## Worked example: the transverse speed of sound and shear modulus of crystals that contain zinc

Here we look at 14 crystals that contain zinc. Their transverse speed of sound and shear modulus, as listed below, are results of calculations with LDA, performed in GPAW. The mean atomic mass given in the table is not a result of the calculations. It follows directly from the chemical formula.

| crystal | transverse speed of sound (km/s) | shear modulus (GPa) | mean atomic mass (u) |
|---|---|---|---|
| ZnS (zinc blende) | 2.941 | 38 | 49 |
| ZnHgS2 (P3m1) | 1.922 | 24 | 83 |
| Ca3ZnO4 (Pm-3m) | 4.506 | 86 | 31 |
| MgZnS2 (P-4m2) | 2.834 | 25 | 38 |
| Zn3HgSe4 (P-43m) | 1.991 | 26 | 89 |
| YZnPb (half-Heusler) | 1.509 | 19 | 120 |
| Na4Mg3ZnAs4 (I-42m) | 2.587 | 23 | 44 |
| YZn (CsCl type) | 2.405 | 35 | 77 |
| ZrZnCu2 (Heusler) | 2.412 | 50 | 71 |
| LuZn (CsCl type) | 2.020 | 42 | 120 |
| ZnTe (rock salt) | 2.009 | 30 | 96 |
| ZnTe (wurtzite) | 2.105 | 26 | 96 |
| Zn2TeSe (P3m1) | 2.191 | 28 | 84 |
| Li2ZnSnS4 (I-42m) | 2.407 | 20 | 41 |

The table suggests an inverse connection between transverse speed of sound and mean atomic mass. Crystals with a higher transverse speed of sound usually show a lower mean atomic mass. Not every crystal fits this picture. For ZnTe (wurtzite) the transverse speed of sound is 2.105 km/s, which is higher than the 1.922 km/s of ZnHgS2, but for ZnHgS2 the mean atomic mass is 83 u, and that of ZnTe (wurtzite), 96 u, is higher.

For YZn the transverse speed of sound is 2.405 km/s and for Li2ZnSnS4 it is 2.407 km/s, almost the same value. The mean atomic mass, on the other hand, is 77 u for YZn and 41 u for Li2ZnSnS4. The transverse speed of sound ranges from 1.509 km/s for YZnPb to 4.506 km/s for Ca3ZnO4.